**Bulk modulus, Young's modulus and volume per atom calculated for crystals that contain scandium**

The following table gives bulk modulus, Young's modulus and volume per atom for 17 crystals that contain scandium. The values were obtained with PET-OMAD-S, as implemented in UPET.

```
crystal	structure	bulk modulus (GPa)	Young's modulus (GPa)	volume per atom (Å³)
ScVB2	Pmn2_1	175.8	348.37	10.62
Y3Sc4N7	C2/m	176.5	325.23	12.49
Sc3GaInN5	Cm	197.0	290.88	11.12
ScRh3	Cu3Au type	189.5	215.91	14.47
ScNbSi2	Pmn2_1	133.9	205.53	16.13
Sc3ZrB2C4	Amm2	150.7	194.33	11.52
ScVSiGe	Pm	127.0	181.82	15.55
Sc3Rh2Ru	P-3m1	140.9	168.44	16.00
Sc2ZnCuSi4	P-4m2	96.1	162.04	15.21
ScV2GaO8	P-1	127.2	149.88	10.13
ScS	rock salt	105.0	147.67	17.02
ScS	NiAs type	97.2	138.76	17.37
YScAlN3	Cc	145.4	138.17	13.51
Sc3Ni2Pt	P-3m1	119.7	124.11	15.98
Sc2Zn2CdPt	Amm2	106.5	123.04	17.27
ScF3	ReO3 type	93.1	109.47	16.28
YSc3Cu4	Im-3m	85.4	99.85	17.43
```

As a tendency, the bulk modulus is lower for the crystals with a larger volume per atom. ScRh3 and ScV2GaO8 run against this tendency. The volume per atom is 14.47 Å³ for ScRh3 and 10.13 Å³ for ScV2GaO8, but the bulk modulus of ScRh3, 189.5 GPa, is higher than that of ScV2GaO8, 127.2 GPa. The largest volume per atom belongs to YSc3Cu4 (17.43 Å³). The smallest belongs to ScV2GaO8 (10.13 Å³). A similar volume per atom does not imply a similar bulk modulus: Sc3Rh2Ru and ScF3 have 16.00 Å³ and 16.28 Å³ in the first, but 140.9 GPa and 93.1 GPa in the second. A mean volume per atom of 12.10 Å³ is found for the 3 crystals that contain vanadium, against 15.13 Å³ for the remaining ones.

These calculations do not show whether all of these crystals can be made, and some exist only on paper.